Results for silicon-doped crystals that contain nitrogen: change in volume per atom, distance to the site's neighbours and substitution energy

We calculate change in volume per atom, distance to the site's neighbours and substitution energy for 16 silicon-doped crystals that contain nitrogen with PBEsol, running the unnamed code, and list the results below.

| crystal | crystal structure | defect | change in volume (%) | mean distance to neighbours (Å) | substitution energy (eV) |
|---|---|---|---|---|---|
| Ge2SnN4 | Imma | Si-doped, cell of 28 atoms | 7.27 | 2.11 | 1.88 |
| YScInN3 | I4mm | Si-doped, cell of 30 atoms | 6.16 | 2.59 | 4.06 |
| Sc5InN6 | C2/m | Si-doped, cell of 24 atoms | 6.02 | 2.46 | 6.39 |
| Ca2NCl | R-3m | Si-doped, cell of 28 atoms | 5.72 | 2.74 | 4.13 |
| AlIn3N4 | Cm | Si-doped, cell of 32 atoms | 4.11 | 2.41 | 3.87 |
| In3P2N | P3m1 | Si-doped, cell of 24 atoms | 4.08 | 2.56 | 0.21 |
| AlGa4P2N3 | R3m | Si-doped, cell of 30 atoms | 4.07 | 2.34 | 2.92 |
| TaCr3CN3 | P3m1 | Si-doped, cell of 32 atoms | 3.33 | 2.31 | 2.52 |
| Zr2CN | R-3m | Si-doped, cell of 32 atoms | 2.90 | 2.46 | 3.13 |
| ZrZnN2 | P3m1 | Si-doped, cell of 36 atoms | 2.77 | 2.50 | 3.98 |
| Nb5C2N3 | P-6m2 | Si-doped, cell of 40 atoms | 2.48 | 2.38 | 3.05 |
| GaAl3N4 | Pm | Si-doped, cell of 32 atoms | 0.18 | 1.79 | 2.64 |
| MgGa2GeN4 | I-4 | Si-doped, cell of 40 atoms | -0.06 | 1.78 | -0.31 |
| B2PN | P3m1 | Si-doped, cell of 36 atoms | -0.14 | 1.93 | 1.50 |
| Sc3Ga2InN6 | Cm | Si-doped, cell of 24 atoms | -1.93 | 2.01 | -0.25 |
| ScAl2N3 | P6_3mc | Si-doped, cell of 36 atoms | -2.52 | 1.75 | 1.48 |

The substitution energy is highest for Si-doped Sc5InN6 (6.39 eV) and lowest for Si-doped MgGa2GeN4 (-0.31 eV). We see a general tendency for a larger distance to the site's neighbours to go with a higher substitution energy. Not every pair follows the pattern. For Si-doped In3P2N and Si-doped AlGa4P2N3, the distances to the site's neighbours are 2.56 Å and 2.34 Å, so Si-doped In3P2N has the larger distance to the site's neighbours, yet the substitution energies are 0.21 eV and 2.92 eV, and the substitution energy of Si-doped In3P2N is the lower one. A close match in distance to the site's neighbours (2.59 Å for Si-doped YScInN3, 2.56 Å for Si-doped In3P2N) goes with a clear difference in substitution energy (4.06 eV against 0.21 eV). Each defect is neutral, and its energy counts atoms exchanged with the pure elements.